**Data set on point defects in crystals that contain germanium, with outward shift of the neighbours, maximum shift of a host atom and defect formation energy**

This entry records outward shift of the neighbours, maximum shift of a host atom and defect formation energy of 7 point defects in crystals that contain germanium. The values were calculated with SevenNet-0, using SevenNet 0.13.0.

```
crystal    crystal structure                                             defect  mean outward shift of neighbours (Å)  max. shift of a host atom (Å)  defect formation energy (eV)
V4GeS8                 F-43m          S vacancy (4-fold site), cell of 25 atoms                                 0.097                           0.22                           1.5
SiGe                   P-3m1                Si-on-Ge antisite, cell of 36 atoms                                -0.042                           0.05                           0.0
Si5GeN8                   Pm          N vacancy (site 3 of 8), cell of 41 atoms                                -0.121                           0.17                           5.5
Mg4SiGeO8               P3m1          O vacancy (site 3 of 4), cell of 27 atoms                                -0.214                           0.21                           4.5
HfGe2N4                  R3m  Ge-on-Hf antisite (6-fold site), cell of 28 atoms                                -0.112                           0.12                           3.9
SiGeO4                C222_1          O vacancy (site 2 of 2), cell of 23 atoms                                -0.289                           0.69                           4.3
Ti4Si5Ge3                 C2         Ti vacancy (site 2 of 3), cell of 35 atoms                                 0.012                           0.16                           2.6
```

On the whole, a higher defect formation energy went with a smaller outward shift of the neighbours in this table. The comparison of the N vacancy in Si5GeN8 with the O vacancy in SiGeO4 ran the other way. With 5.5 eV against 4.3 eV, the N vacancy in Si5GeN8 had the higher defect formation energy, yet its outward shift of the neighbours of -0.121 Å was larger than the -0.289 Å of the O vacancy in SiGeO4. In outward shift of the neighbours, the table spanned -0.289 Å (the O vacancy in SiGeO4) to 0.097 Å (the S vacancy in V4GeS8). The energies listed are for neutral defects, where atoms were exchanged with the pure elements.